Point defects in crystals that contain tungsten: change in volume per atom and distance to the site's neighbours

The table lists the change in volume per atom and distance to the site's neighbours of 13 point defects in crystals that contain tungsten. All values were calculated with SevenNet-0 in SevenNet.

| crystal | crystal structure | defect | change in volume (%) | mean distance to neighbours (Å) |
|---|---|---|---|---|
| Ti2WMoSi4 | Pmm2 | 25% Sb | 7.89 | 2.969 |
| Fe2W | P6_3/mmc | 25% Hf | 4.27 | 2.832 |
| TaWCN | Pmm2 | 12.5% Bi | 1.64 | 2.517 |
| Ir3W | P6_3/mmc | Ta-doped, cell of 24 atoms | 0.58 | 2.794 |
| ReWO6 | Pmma | F-doped, cell of 32 atoms | 0.52 | 2.109 |
| Ti9WGe6 | Amm2 | Al-doped, cell of 32 atoms | 0.30 | 2.754 |
| W | bcc | 3.12% Mo | −0.06 | 2.759 |
| NiWO4 | P2/c | Ga-doped, cell of 24 atoms | −0.49 | 2.026 |
| W3Mo | Cmmm | 11.1% Cr | −0.63 | 2.695 |
| WSiGe | Amm2 | 8.33% Mn | −0.65 | 2.639 |
| CrW2MoN4 | P-3m1 | V-doped, cell of 32 atoms | −0.93 | 2.221 |
| WMoO6 | P4mm | V-doped, cell of 32 atoms | −1.16 | 1.848 |
| CaWO4 | I4_1/a | Lu-doped, cell of 24 atoms | −5.66 | 2.352 |

The change in volume per atom of Ti2WMoSi4 with 25% Sb is the largest in this set, at 7.89 %. At the other end, Lu-doped CaWO4 has a change in volume per atom of −5.66 %. Crystals with a larger distance to the site's neighbours tend to have a larger change in volume per atom. The trend is not strict.

An example against the trend is W with 3.12% Mo. Its distance to the site's neighbours of 2.759 Å exceeds the 2.517 Å of TaWCN with 12.5% Bi. Its change in volume per atom of −0.06 % is nonetheless smaller than that of TaWCN with 12.5% Bi, which is 1.64 %. The 4 crystals that contain oxygen have a mean change in volume per atom of −1.70 %. For the others, the mean is 1.38 %.